**Computed longitudinal speed of sound and elastic constant C44 for crystals that contain phosphorus**

The table lists the longitudinal speed of sound and elastic constant C44 of 16 crystals that contain phosphorus, calculated with SevenNet-0 in SevenNet 0.13.0.

| crystal | structure | longitudinal speed of sound (km/s) | C44 (GPa) |
|---|---|---|---|
| Ga4SbAsP2 | P-42m | 4.45 | 29.68 |
| Mo4BP2C | P-3m1 | 6.91 | 85.06 |
| Al2Ga3InP6 | P3m1 | 5.54 | 25.04 |
| Ga5Sb2As2P | R3m | 3.80 | 14.16 |
| Sr3BPO3 | P6_3/mmc | 4.85 | 28.09 |
| In4Sb2AsP | R3m | 3.26 | 11.33 |
| In7Sb2P5 | R3m | 3.63 | 11.52 |
| GaIn6P7 | R3m | 4.62 | 27.41 |
| AlGa2P3 | P3m1 | 5.73 | 25.61 |
| In2SbP | R3m | 3.27 | 9.77 |
| GaIn3P4 | P-43m | 4.62 | 30.16 |
| In5As2P3 | I-4m2 | 4.16 | 26.81 |
| Al3InSb2P2 | R3m | 4.56 | 16.29 |
| Ga3SbP2 | P3m1 | 4.34 | 18.56 |
| AlTlAsP | P3m1 | 3.98 | 14.25 |
| InBPN | P3m1 | 5.18 | 22.91 |

Crystals with a higher longitudinal speed of sound tend to have a higher elastic constant C44 as well. The tendency does not hold for Al2Ga3InP6 compared with Ga4SbAsP2. Although the longitudinal speed of sound of Al2Ga3InP6 is higher, 5.54 km/s as opposed to 4.45 km/s, its elastic constant C44 of 25.04 GPa is lower than the 29.68 GPa of Ga4SbAsP2.